## Band gap, ionisation energy and electron affinity for a set of films with (11-20) faces that contain oxygen

This table covers 15 films with (11-20) faces that contain oxygen. The band gap, ionisation energy and electron affinity shown for each were calculated with PBEsol, with GPAW 26.7.0 as the code.

```
crystal              crystal structure                    film  band gap (eV)  ionisation energy (eV)  electron affinity (eV)
Mg5Zn3Cu2O10(11-20)                  –  8 Å, Cu at the surface            0.2                    4.77                     4.5
CdO(11-20)                    wurtzite                   7.3 Å            0.7                    6.00                     5.3
NbCuO3(11-20)                     R-3c                  10.3 Å            0.9                    5.63                     4.7
MgZnCdO3(11-20)                   P3m1                   7.7 Å            0.9                    5.23                     4.3
MgZn2CdO4(11-20)                  P3m1                   8.3 Å            1.3                    5.86                     4.6
Mg5Zn5Se6O4(11-20)                   –  10 Å, O at the surface            1.7                    5.42                     3.7
Al2CO(11-20)                     P-6m2                   5.2 Å            1.8                    4.91                     3.1
MgZnO2(11-20)                      R3m                   9.7 Å            1.9                    5.57                     3.7
MgTiBi2O6(11-20)                   R-3                  11.3 Å            1.9                    5.77                     3.9
MgGeO3(11-20)                      R-3                   9.9 Å            2.6                    6.95                     4.3
Y2O3(11-20)                      P-3m1                   7.3 Å            2.8                    4.39                     1.6
La2LuYO6(11-20)                   P3m1                   7.5 Å            2.9                    4.20                     1.3
LaYO3(11-20)                      P3m1                   7.6 Å            2.9                    4.24                     1.3
MgO(11-20)                    P6_3/mmc                   8.7 Å            3.1                    5.31                     2.2
Al2O3(11-20)                       R3m                   6.0 Å            4.0                    6.73                     2.7
```

- There is a tendency for a larger band gap to come with a smaller electron affinity, with some exceptions.
- For MgGeO3(11-20) against Mg5Zn5Se6O4(11-20) it works the other way: the larger band gap belongs to MgGeO3(11-20) (2.6 eV against 1.7 eV), but the electron affinity of MgGeO3(11-20) is larger (4.3 eV against 3.7 eV).
- The 3 crystals that contain yttrium have a mean electron affinity of 1.4 eV, compared with 3.9 eV for the others.